# The minimum direct gaps of crystals of four elements

The entries of the following table give the minimum direct gaps of 13 crystals of four elements, as computed with BLYP in SIESTA 5.4.2. The crystal structures used here had been relaxed beforehand with PBEsol. Unlike the other columns, the mean atomic mass does not come from the calculations. It is fixed by the formula of each crystal.

| crystal | structure | minimum direct gap (eV) | mean atomic mass (u) |
|---|---|---|---|
| KLaTi2O6 | Amm2 | 2.1 | 37.0 |
| NaSn2BiO6 | Cmm2 | 1.8 | 56.5 |
| BaTiAl2O6 | P4/mmm | 0.9 | 33.5 |
| NaPb2BiO6 | P4mm | 0.7 | 74.2 |
| ZrTiPb2O6 | Amm2 | 2.3 | 64.9 |
| AlGaInN3 | P3m1 | 0.7 | 42.3 |
| Sc2AlInN4 | Cm | 1.7 | 36.0 |
| BaZrAl2O6 | P4/mmm | 2.2 | 37.9 |
| ScZnGaO4 | R3m | 2.6 | 34.9 |
| Ba2HfTiO6 | P4/mmm | 2.0 | 59.7 |
| NaNbSO2 | P4/mmm | 0.9 | 36.0 |
| Ba3SrNb2O9 | P-3m1 | 3.0 | 55.3 |
| SrNb2Sn3O9 | P-3m1 | 2.3 | 51.6 |

Here the minimum direct gap varies without any evident dependence on the mean atomic mass. The 3 crystals that contain sodium have a mean minimum direct gap of 1.1 eV, while the mean for the remaining crystals is 2.0 eV.